This table covers 8 point defects in crystals that contain bismuth. Its columns show the maximum shift of a host atom, outward shift of the neighbours and defect formation energy. Each value is the result of a calculation with PET-OMAD-S+D3(BJ), done in UPET.

| crystal | crystal structure | defect | max. shift of a host atom (Å) | mean outward shift of neighbours (Å) | defect formation energy (eV) |
|---|---|---|---|---|---|
| PbBi4Te7 | P-3m1 | Pb-on-Bi antisite (site 1 of 2), cell of 36 atoms | 0.045 | 0.04 | −0.1 |
| BiSbTe2Se | R3m | Sb-on-Se antisite, cell of 35 atoms | 0.058 | −0.01 | 0.6 |
| Bi3Te2Se | P3m1 | Se-on-Bi antisite (site 6 of 6), cell of 36 atoms | 0.066 | −0.03 | −0.2 |
| BiSb3Te5Se | Cm | Sb-on-Te antisite (site 2 of 5), cell of 30 atoms | 0.100 | −0.10 | 0.4 |
| BiSb3Te6 | R3m | Te vacancy (site 2 of 6), cell of 29 atoms | 0.160 | −0.15 | 1.5 |
| BiSb3Te4S2 | R3m | Te vacancy (site 3 of 4), cell of 29 atoms | 0.394 | −0.20 | 1.7 |
| SnBiSbTe4 | – | Te vacancy (next to 3 Sb and 3 Sn), sheet, cell of 27 atoms | 0.478 | −0.27 | 1.8 |
| Bi6TeSe5 | P3m1 | Se vacancy (site 2 of 5), cell of 35 atoms | 0.323 | −0.32 | 1.6 |

Crystals with a larger maximum shift of a host atom mostly have a smaller outward shift of the neighbours. The rule is not strict, though. Not every crystal fits. The Te vacancy in BiSb3Te4S2 has a larger maximum shift of a host atom than the Se vacancy in Bi6TeSe5, 0.394 Å against 0.323 Å. Yet its outward shift of the neighbours is larger, −0.20 Å against −0.32 Å. The Pb-on-Bi antisite in PbBi4Te7 has the largest outward shift of the neighbours in the table, at 0.04 Å. The Se vacancy in Bi6TeSe5 has the smallest, at −0.32 Å.

Each defect is neutral. Its energy is given for atoms exchanged with the pure elements.